This table gathers calculated values of the maximum zone-centre phonon frequency without LO shift, birefringence, static permittivity and electronic permittivity for 11 crystals that contain magnesium. All of them come from PBEsol calculations run in VASP.

<table>
<tr><th>crystal</th><th>structure</th><th>max. phonon at Γ, no LO shift (cm⁻¹)</th><th>birefringence, extraordinary less ordinary index</th><th>static relative permittivity</th><th>electronic relative permittivity</th></tr>
<tr><td>MgNb2O6</td><td>P4_2/mnm</td><td>851.2</td><td>0.104</td><td>56.9</td><td>6.0</td></tr>
<tr><td>MgZrAlIr</td><td>F-43m</td><td>337.3</td><td>0.000</td><td>37.2</td><td>19.2</td></tr>
<tr><td>MgTiO3</td><td>R3c</td><td>780.7</td><td>-0.109</td><td>23.4</td><td>5.2</td></tr>
<tr><td>MgZnO2</td><td>P4mm</td><td>613.2</td><td>-0.032</td><td>15.9</td><td>4.2</td></tr>
<tr><td>Mg4Ta2O9</td><td>P-3c1</td><td>804.3</td><td>-0.020</td><td>12.2</td><td>3.8</td></tr>
<tr><td>MgZnAl4S8</td><td>F-43m</td><td>435.4</td><td>0.000</td><td>10.8</td><td>6.1</td></tr>
<tr><td>MgGa4CdO8</td><td>F-43m</td><td>731.1</td><td>0.000</td><td>10.8</td><td>4.1</td></tr>
<tr><td>Mg3ZnTe4</td><td>P-43m</td><td>272.4</td><td>0.000</td><td>8.8</td><td>6.3</td></tr>
<tr><td>Mg2GeO4</td><td>spinel</td><td>743.9</td><td>0.000</td><td>8.4</td><td>3.4</td></tr>
<tr><td>MgAl2O4</td><td>spinel</td><td>745.8</td><td>0.000</td><td>8.2</td><td>3.1</td></tr>
<tr><td>Mg4SiGeO8</td><td>P3m1</td><td>933.2</td><td>0.047</td><td>8.1</td><td>3.0</td></tr>
</table>

For most pairs of crystals in the table, the one whose electronic permittivity is higher has the lower maximum zone-centre phonon frequency without LO shift. Not every pair fits the tendency. The electronic permittivity of MgNb2O6 (6.0) is higher than that of Mg2GeO4 (3.4), but the maximum zone-centre phonon frequency without LO shift of MgNb2O6, 851.2 cm⁻¹, is higher than the 743.9 cm⁻¹ found for Mg2GeO4. Another case that does not follow the tendency involves MgTiO3 and MgGa4CdO8. The electronic permittivity of MgTiO3 is higher (5.2 against 4.1), but its maximum zone-centre phonon frequency without LO shift of 780.7 cm⁻¹ is higher than that of MgGa4CdO8, which is 731.1 cm⁻¹.